Crystals of space group Fm-3m that contain oxygen: minimum direct gap and effective electron mass

The table holds 11 crystals of space group Fm-3m that contain oxygen with their minimum direct gap and effective electron mass, all calculated with PBE using CP2K 2026.2. Before these runs, the structures were relaxed with r2SCAN.

| crystal | minimum direct gap (eV) | electron mass (mₑ) |
|---|---|---|
| Mg2ZrHfO6 | 0.730 | 0.243 |
| HfTiSn2O6 | 1.800 | 0.243 |
| ZrHfPb2O6 | 2.410 | 0.260 |
| Sr2HfPbO6 | 2.653 | 0.331 |
| Ba2MgTeO6 | 2.060 | 0.336 |
| Sr2MgTeO6 | 2.540 | 0.369 |
| Sr2ZrPbO6 | 2.764 | 0.372 |
| Ba2TiSnO6 | 2.864 | 0.459 |
| Ba2ZrHfO6 | 3.320 | 0.467 |
| Sr2ZrHfO6 | 3.513 | 0.482 |
| Ca2ZrHfO6 | 3.499 | 0.506 |

The series Mg2ZrHfO6 0.243 mₑ, Ca2ZrHfO6 0.506 mₑ, Sr2ZrHfO6 0.482 mₑ, Ba2ZrHfO6 0.467 mₑ gives no steady trend in the effective electron mass down the group. Where the effective electron mass is larger, the minimum direct gap is usually larger too. The rule is not strict. One exception is Ba2MgTeO6: its effective electron mass is larger than that of ZrHfPb2O6 (0.336 mₑ against 0.260 mₑ), yet its minimum direct gap is smaller (2.060 eV against 2.410 eV).